**Table of mean nearest-neighbour distance, density and formation energy for crystals of space group Fm-3m**

For this table I ran VASP 6.6.1 with mBEEF on 9 crystals of space group Fm-3m and took their mean nearest-neighbour distance, density and formation energy from the output. Keep in mind that the mean atomic mass is not a computed result. It is fixed by the composition.

```
crystal,mean nearest-neighbour distance (Å),mean atomic mass (u),density (g/cm³),formation energy (eV/atom)
Sr2TiSnO6,2.1369,44,5.69,-2.9464
Sr2ZrPdO6,2.1585,47,5.95,-2.6726
Ba2ZrPdO6,2.2005,57,6.84,-2.6736
Mg2Sc6N,2.4524,37,2.89,-0.4551
Mg2Sc6O,2.4599,37,2.91,-0.6855
Mg2Sc6C,2.4905,37,2.76,-0.2282
Cu7W,2.5774,79,10.78,0.3513
Rh7W,2.6827,113,13.75,-0.1296
Au7W,2.8688,195,19.43,0.3716
```

Au7W comes out on top in mean nearest-neighbour distance at 2.8688 Å, while Sr2TiSnO6 sits at the bottom with 2.1369 Å. I see a general trend: a higher formation energy usually comes with a larger mean nearest-neighbour distance. One case that goes against this is Sr2ZrPdO6 and Ba2ZrPdO6: Sr2ZrPdO6 has the higher formation energy of the two (-2.6726 eV/atom against -2.6736 eV/atom), yet its mean nearest-neighbour distance of 2.1585 Å is smaller than the 2.2005 Å of Ba2ZrPdO6.